The following table summarises the Debye temperature and elastic constant C33 obtained so far for 12 crystals of space group R3. Every value comes from a calculation with SevenNet-l3i5, run in SevenNet.

| crystal | elastic Debye temperature (K) | C33 (GPa) |
|---|---|---|
| LuGaIn2O6 | 420 | 221.94 |
| Lu2AlGaO6 | 440 | 267.64 |
| LiTa2AgO6 | 382 | 197.12 |
| KNaNb2O6 | 324 | 182.81 |
| ZnCdSn2O6 | 339 | 163.14 |
| ZnCdGeSnO6 | 366 | 186.09 |
| MgZnGe2O6 | 556 | 254.63 |
| LuSc2AlO6 | 554 | 227.17 |
| Y3Al4GaO12 | 627 | 216.32 |
| Sc2GaInSe6 | 183 | 35.86 |
| HfZn2GeO6 | 505 | 258.15 |
| ScIn3O6 | 445 | 205.69 |

As the Debye temperature becomes higher, the elastic constant C33 generally becomes higher as well, though a few crystals may depart from this pattern. The comparison between Y3Al4GaO12 and Lu2AlGaO6 runs the other way. Although the Debye temperature of Y3Al4GaO12 is higher, at 627 K against 440 K, its elastic constant C33 is lower, at 216.32 GPa against 267.64 GPa.

On average, the Debye temperature is 540 K among the 3 crystals that contain aluminium, compared with 391 K among the rest of the table. The Debye temperature ranges from 183 K for Sc2GaInSe6 up to 627 K for Y3Al4GaO12.